**Results for crystals of space group P3m1 that contain phosphorus: density and formation energy**

The table lists density and formation energy for 9 crystals of space group P3m1 that contain phosphorus. I calculated every value with LDA, running CP2K.

| crystal | density (g/cm³) | formation energy (eV/atom) |
|---|---|---|
| In6As3P2N | 5.6 | -0.09 |
| In4SbAs2P | 5.6 | -0.15 |
| In3AsP2 | 5.2 | -0.21 |
| B3AsP2 | 3.9 | -0.31 |
| Al2BP3 | 2.6 | -0.33 |
| Ga3AsP2 | 4.7 | -0.39 |
| Al2Ga2AsP3 | 3.7 | -0.48 |
| GaAlP2 | 3.3 | -0.52 |
| Al3AsP2 | 2.9 | -0.58 |

Looking at formation energy, In6As3P2N comes out highest at -0.09 eV/atom and Al3AsP2 lowest at -0.58 eV/atom. Crystals with a higher formation energy mostly have a higher density as well, though not in every case. Against this, Al2BP3 has a higher formation energy than Al2Ga2AsP3 (-0.33 eV/atom against -0.48 eV/atom), while its density is lower: 2.6 g/cm³ against 3.7 g/cm³. On average, the formation energy is -0.15 eV/atom for the 3 crystals that contain indium and -0.43 eV/atom for the others. With one element moving down its group, as in B3AsP2 -0.31 eV/atom, Al3AsP2 -0.58 eV/atom, Ga3AsP2 -0.39 eV/atom, In3AsP2 -0.21 eV/atom, the formation energy changes direction along the way.

Keep in mind that some of these crystals exist only on paper, and the calculations say nothing about whether each one can be made.